A table of band gap and energy above the bulk for sheets that contain iodine

What the table holds is the band gap and energy above the bulk of 10 sheets that contain iodine, and every value comes from an LDA calculation run in CP2K.

```
crystal           form  band gap (eV)  energy above the bulk (J/m²)
MnI2          3 layers          0.926                         0.136
BiI3          2 layers          2.291                         0.145
TiAsI     single layer          0.831                         0.317
LaIO          2 layers          3.643                         0.163
Cd2AsI    single layer          0.299                         0.185
LaYGeI2       2 layers          0.000                         0.132
CaNiPI    single layer          0.000                         0.184
GaCuI4    single layer          0.000                         0.142
CaSnI2F2      2 layers          1.591                         0.200
GeBi2I2       2 layers          0.000                         0.159
```

As for energy above the bulk and band gap, I can't see a clear link between them in these numbers.